### Comparing point defects in crystals that contain tellurium by maximum shift of a host atom, outward shift of the neighbours and defect formation energy

This page gives calculated maximum shift of a host atom, outward shift of the neighbours and defect formation energy for 9 point defects in crystals that contain tellurium. The calculations were done in UPET at the PET-OMat-S level.

| crystal | crystal structure | defect | max. shift of a host atom (Å) | mean outward shift of neighbours (Å) | defect formation energy (eV) |
|---|---|---|---|---|---|
| Tl5Te3 | I4/mcm | Tl-on-Te antisite (8-fold site), cell of 32 atoms | 0.434 | 0.21 | −0.1 |
| ZnCu2GeTe4 | I-4 | Ge-on-Zn antisite, +0.8% biaxial strain in the (001) plane, cell of 40 atoms | 0.113 | 0.10 | 1.5 |
| K2Te | antifluorite | K vacancy, cell of 23 atoms | 0.205 | 0.08 | 2.0 |
| Pb2TeSe | C2/m | Se vacancy (site 1 of 2), cell of 35 atoms | 0.237 | 0.10 | 2.1 |
| LuTe2 | P4/nmm | Te vacancy (5-fold site), cell of 23 atoms | 0.232 | 0.22 | 2.7 |
| Zn3TeSeS | P3m1 | Zn-on-Te antisite, cell of 24 atoms | 0.143 | −0.07 | 2.8 |
| Mg3ZnTe2S2 | Cmm2 | Te vacancy, cell of 31 atoms | 0.926 | −0.20 | 3.0 |
| MgCdTe2 | R3m | Te vacancy (next to 1 Cd and 3 Mg), cell of 27 atoms | 1.395 | −0.24 | 3.0 |
| Mg2Zn4Te3S3 | P3m1 | Mg vacancy (site 2 of 2), cell of 35 atoms | 0.193 | 0.06 | 4.0 |

The highest defect formation energy in the table belongs to the Mg vacancy in Mg2Zn4Te3S3 (4.0 eV), the lowest defect formation energy to the Tl-on-Te antisite in Tl5Te3 (−0.1 eV). There is a rough trend that the outward shift of the neighbours is smaller where the defect formation energy is higher. The Te vacancy in LuTe2 and the Ge-on-Zn antisite in ZnCu2GeTe4 go the other way. Although the defect formation energy of the Te vacancy in LuTe2 (2.7 eV) is higher than that of the Ge-on-Zn antisite in ZnCu2GeTe4 (1.5 eV), the outward shift of the neighbours of the Te vacancy in LuTe2 (0.22 Å) is larger than that of the Ge-on-Zn antisite in ZnCu2GeTe4 (0.10 Å). Crystals that contain magnesium (3 of them) have a mean defect formation energy of 3.3 eV, compared with 1.8 eV for the others.